For 13 films with (110) faces that contain antimony, the mean nearest-neighbour distance, ionisation energy and band gap were calculated with r2SCAN in the unnamed plane-wave code. The values are given below.

| crystal | crystal structure | film | mean nearest-neighbour distance (Å) | ionisation energy (eV) | band gap (eV) |
|---|---|---|---|---|---|
| In2SbAs(110) | I-42d | 13.4 Å | 2.6848 | 4.91 | 0.824 |
| GaSb(110) | zinc blende | 17.1 Å | 2.6450 | 4.67 | 0.689 |
| BeSnSb2(110) | I-42d | 10.7 Å | 2.5348 | 4.74 | 0.152 |
| Ga2SbAs(110) | – | 9 Å, As at the surface | 2.5178 | 4.84 | 0.879 |
| AuSbTe(110) | C2/c | 8.4 Å | 2.6976 | 5.02 | 0.747 |
| In2SbP(110) | – | 8 Å, Sb at the surface | 2.5868 | 4.57 | 0.907 |
| GaAlSb2(110) | I-42d | 13.0 Å | 2.6496 | 4.89 | 0.891 |
| NbRuSb(110) | half-Heusler | 8.7 Å | 2.5433 | 4.27 | 0.184 |
| YPtSb(110) | half-Heusler | 4.6 Å | 2.6781 | 3.47 | 0.240 |
| BSbO4(110) | I4_1/amd | 4.4 Å | 1.5999 | 8.41 | 2.090 |
| ScPdSb(110) | half-Heusler | 8.9 Å | 2.6603 | 3.87 | 0.186 |
| Mg2SbN3(110) | Cmc2_1 | 5.1 Å | 1.9662 | 5.36 | 1.096 |
| InSb(110) | – | 12 Å, Sb at the surface | 2.8360 | 4.84 | 0.857 |

Crystals with a higher ionisation energy mostly have a larger band gap as well. Against the tendency, the band gap of AuSbTe(110) is smaller than that of In2SbP(110) (0.747 eV against 0.907 eV), although AuSbTe(110) has the higher ionisation energy (5.02 eV against 4.57 eV). BSbO4(110) has the largest band gap (2.090 eV) and BeSnSb2(110) the smallest band gap (0.152 eV).